# Band gap, work function, surface energy and density of states near the Fermi level of films with (110) faces

Below, 11 films with (110) faces are listed together with their band gap, work function, surface energy and density of states near the Fermi level. All values were computed in GPAW with r2SCAN.

<table>
<tr><th>crystal</th><th>crystal structure</th><th>film</th><th>band gap (eV)</th><th>work function (eV)</th><th>surface energy (J/m²)</th><th>DOS within 0.2 eV of the Fermi level (states/eV per atom)</th></tr>
<tr><td>GaSnTe2(110)</td><td>P4/mmm</td><td>12.2 Å</td><td>0.00</td><td>4.60</td><td>0.17</td><td>0.44</td></tr>
<tr><td>SnAs(110)</td><td>rock salt</td><td>4.0 Å</td><td>0.00</td><td>5.09</td><td>0.40</td><td>0.73</td></tr>
<tr><td>PdSn4(110)</td><td>Ccce</td><td>5.6 Å</td><td>0.00</td><td>4.50</td><td>0.49</td><td>0.36</td></tr>
<tr><td>LiPd2Ge(110)</td><td>Heusler</td><td>6.4 Å</td><td>0.00</td><td>3.98</td><td>0.91</td><td>0.42</td></tr>
<tr><td>YAg(110)</td><td>CsCl type</td><td>15.2 Å</td><td>0.00</td><td>3.37</td><td>1.08</td><td>0.78</td></tr>
<tr><td>Al2CuIr(110)</td><td>Cmme</td><td>8.6 Å</td><td>0.00</td><td>4.78</td><td>1.75</td><td>0.35</td></tr>
<tr><td>TiNbGe4(110)</td><td>F222</td><td>8.6 Å</td><td>0.00</td><td>4.08</td><td>1.84</td><td>0.64</td></tr>
<tr><td>ZnNi(110)</td><td>P4/mmm</td><td>7.5 Å</td><td>0.00</td><td>4.56</td><td>1.88</td><td>0.49</td></tr>
<tr><td>WSi2(110)</td><td>I4/mmm</td><td>11.3 Å</td><td>0.00</td><td>4.25</td><td>2.41</td><td>0.40</td></tr>
<tr><td>Ta3Ru(110)</td><td>P4/mmm</td><td>6.8 Å</td><td>0.00</td><td>4.57</td><td>2.90</td><td>1.02</td></tr>
<tr><td>Ta2W2Mo3(110)</td><td>C2/m</td><td>13.1 Å</td><td>0.00</td><td>4.48</td><td>3.43</td><td>0.65</td></tr>
</table>

The highest surface energy in the table belongs to Ta2W2Mo3(110) (3.43 J/m²), the lowest surface energy to GaSnTe2(110) (0.17 J/m²). Density of states near the Fermi level and surface energy do not appear to be related in any clear way here. The mean surface energy is 0.35 J/m² for the 3 crystals that contain tin and 2.02 J/m² for all other crystals in the table. Although the density of states near the Fermi level of TiNbGe4(110), 0.64 states/eV per atom, is almost equal to that of Ta2W2Mo3(110), 0.65 states/eV per atom, their surface energies differ clearly, at 1.84 J/m² and 3.43 J/m².